Computed band gap, formation energy and effective hole mass for crystals of space group P1 that contain sulfur

Calculations with r2SCAN in GPAW 26.7.0 yield the band gap, formation energy and effective hole mass of the 17 crystals of space group P1 that contain sulfur in the table.

| crystal | band gap (eV) | formation energy (eV/atom) | hole mass (mₑ) |
|---|---|---|---|
| Mg7Zn2CdSe4S6 | 2.770 | -1.3608 | 0.819 |
| Na6B2Se5S | 2.506 | -0.9940 | 1.586 |
| Rb4B4Se5S7 | 2.249 | -0.7945 | 1.325 |
| Ge2SnS2O4 | 2.238 | -1.2110 | 2.450 |
| Rb4B4Se9S3 | 2.002 | -0.7196 | 1.248 |
| Ge2SnS4O2 | 1.868 | -0.7526 | 0.897 |
| Mg3Zn2Cd5Se4S6 | 1.818 | -1.0469 | 0.706 |
| In2CdSeS3 | 1.782 | -0.7796 | 0.469 |
| Zn12Te10SeS | 1.696 | -0.6161 | 0.287 |
| CdAg2HgAs2S6 | 1.666 | -0.3066 | 1.071 |
| Zn3Cd2HgS6 | 1.665 | -0.8111 | 0.398 |
| In2CdSe3S | 1.529 | -0.7500 | 0.373 |
| Zn3CdHg2S6 | 1.370 | -0.7177 | 0.357 |
| Cd12TeSeS10 | 1.200 | -0.7816 | 0.413 |
| ZrZnCu2Se3S | 1.088 | -0.8247 | 0.678 |
| Cd4TeSeS2 | 0.942 | -0.7160 | 0.292 |
| Zr4Se3S5 | 0.885 | -1.6540 | 0.434 |

The effective hole mass ranges from 0.287 mₑ for Zn12Te10SeS to 2.450 mₑ for Ge2SnS2O4. On the whole, the effective hole mass rises with the band gap, though not in every case. A counterexample is Zn12Te10SeS, whose band gap of 1.696 eV is larger than the 1.088 eV of ZrZnCu2Se3S, while its effective hole mass, 0.287 mₑ, is smaller than the 0.678 mₑ found for ZrZnCu2Se3S. Zn3CdHg2S6 and Zr4Se3S5 form another exception. Although the band gap of Zn3CdHg2S6 is larger (1.370 eV against 0.885 eV), its effective hole mass is smaller (0.357 mₑ against 0.434 mₑ). The band gap hardly separates Rb4B4Se5S7 from Ge2SnS2O4, at 2.249 eV and 2.238 eV, while the effective hole mass does, at 1.325 mₑ and 2.450 mₑ. Averaged over the 3 crystals that contain boron, the effective hole mass is 1.386 mₑ, against 0.689 mₑ for the rest.